We computed distance to the site's neighbours, change in volume per atom and density of states near the Fermi level with PBEsol in Quantum ESPRESSO for 10 point defects in crystals that contain indium, and the table gives the results.

| crystal | crystal structure | defect | mean distance to neighbours (Å) | change in volume (%) | DOS within 0.4 eV of the Fermi level (states/eV per atom) |
|---|---|---|---|---|---|
| In2BP2N | P3m1 | Si-doped, cell of 24 atoms | 1.7594 | 3.778 | 0.2 |
| GaInPt | half-Heusler | Ni-doped, cell of 24 atoms | 2.5601 | -1.736 | 0.4 |
| InPt3 | Cu3Au type | Ga-doped, cell of 32 atoms | 2.7734 | -0.896 | 0.7 |
| In2Au | antifluorite | 25% Ag | 2.8289 | 0.561 | 0.3 |
| LaInAu | P-62m | Cu-doped, cell of 27 atoms | 2.9170 | -0.751 | 0.6 |
| InAg3Au | R3m | 25% Hg, +1.5% biaxial strain in the (0001) plane | 2.9567 | 0.844 | 0.3 |
| Zr2InC | P6_3/mmc | 12.5% Mg, −3% biaxial strain in the (0001) plane | 3.2043 | 0.560 | 0.5 |
| CaIn2Si2 | P4mm | 25% La | 3.2495 | 0.875 | 0.2 |
| LaIn5Rh | P4/mmm | Cd-doped, cell of 28 atoms | 3.2700 | -0.446 | 0.4 |
| In | fcc | Cd-doped, cell of 27 atoms | 3.2792 | -0.357 | 0.4 |

The density of states near the Fermi level and the change in volume per atom tend to move in opposite directions: where the density of states near the Fermi level is higher, the change in volume per atom is mostly smaller. The tendency does not hold for Cu-doped LaInAu and Ni-doped GaInPt. The density of states near the Fermi level is 0.6 states/eV per atom for Cu-doped LaInAu and 0.4 states/eV per atom for Ni-doped GaInPt, while the change in volume per atom is -0.751 % and -1.736 % respectively, so the change in volume per atom of Cu-doped LaInAu is larger.